The table below gives the work function and density of states near the Fermi level for 11 films that contain nickel. All numbers come from RPBE calculations run in SIESTA 5.4.2. The crystal structures had been relaxed with PBE before these calculations.

```
crystal         crystal structure    film  work function (eV)  DOS within 0.2 eV of the Fermi level (states/eV per atom)
NiPtSi(11-20)                P3m1   3.9 Å                 4.7                                                      0.601
Ni2SeS(11-20)               P-6m2   7.1 Å                 4.6                                                      1.064
FeNi(010)                  P4/mmm   5.4 Å                 3.9                                                      1.201
TiNiSi4(11-20)               R-3m   3.7 Å                 4.0                                                      0.504
HfNi2Sb(10-10)           P6_3/mmc   3.7 Å                 3.1                                                      1.088
Ni2SiGe(010)               Pmc2_1  11.5 Å                 3.9                                                      0.504
YNi2B2C(100)               I4/mmm   3.5 Å                 3.8                                                      0.563
VNiPt(010)                   Imm2   9.1 Å                 4.1                                                      1.299
HfCoNiSi2(100)              I-4m2   3.7 Å                 4.1                                                      0.575
NiPdGe(100)                P4/nmm   5.5 Å                 4.3                                                      0.505
NiPtGe2(010)               Pmn2_1  11.2 Å                 4.4                                                      0.371
```

In this table, the density of states near the Fermi level and the work function are not clearly related. I split the table into two groups. The 3 crystals that contain platinum have a mean work function of 4.4 eV. For the rest, the mean is 4.0 eV. The largest work function in the table belongs to NiPtSi(11-20) (4.7 eV). The smallest work function belongs to HfNi2Sb(10-10) (3.1 eV).